Data brief on crystals of four elements: band gap, formation energy and mean nearest-neighbour distance

The table lists 16 crystals of four elements with their band gap, formation energy and mean nearest-neighbour distance. I calculated all values with r2SCAN in VASP.

```
crystal      structure  band gap (eV)  formation energy (eV/atom)  mean nearest-neighbour distance (Å)
Ni2Pd2Si3Ge         Pm            0.0                      -0.403                                2.362
RbScHf2O6         Amm2            3.9                      -3.427                                2.093
HfTi2MoC4         C2/m            0.0                      -0.821                                2.179
Cu6BiPS8         F-43m            0.0                      -0.272                                2.232
Nb2VCN2           P3m1            0.0                      -0.972                                2.145
TiPtSn2Se8        C2/m            0.2                      -0.607                                2.564
Zn2Sn2As3P          C2            0.5                      -0.265                                2.450
W3MoSi7Ge           Pm            0.0                      -0.280                                2.586
ZrHfSO           P-6m2            0.0                      -2.060                                2.437
YZrNO2            Pmma            1.3                      -2.762                                2.098
NaLaHf2O6       P4/mmm            4.2                      -3.598                                2.192
KTl2AsO4         I-42m            0.9                      -1.360                                2.094
Mg3Zn4CdO8          Pm            1.9                      -2.071                                1.976
SnPb3Te2Se2       Pmmm            0.0                      -0.487                                3.152
YSc6GaN8           P-1            0.7                      -1.874                                2.230
HfVCN              R3m            0.0                      -1.209                                2.152
```

The mean nearest-neighbour distance and the formation energy tend to rise together in this table. Compare ZrHfSO with HfTi2MoC4: ZrHfSO has the larger mean nearest-neighbour distance (2.437 Å versus 2.179 Å), but a formation energy (-2.060 eV/atom) that is lower than that of HfTi2MoC4 (-0.821 eV/atom).

I find the largest mean nearest-neighbour distance for SnPb3Te2Se2 (3.152 Å) and the smallest for Mg3Zn4CdO8 (1.976 Å). NaLaHf2O6 and HfVCN share almost the same mean nearest-neighbour distance, at 2.192 Å and 2.152 Å, but their formation energy differs, -3.598 eV/atom for NaLaHf2O6 and -1.209 eV/atom for HfVCN.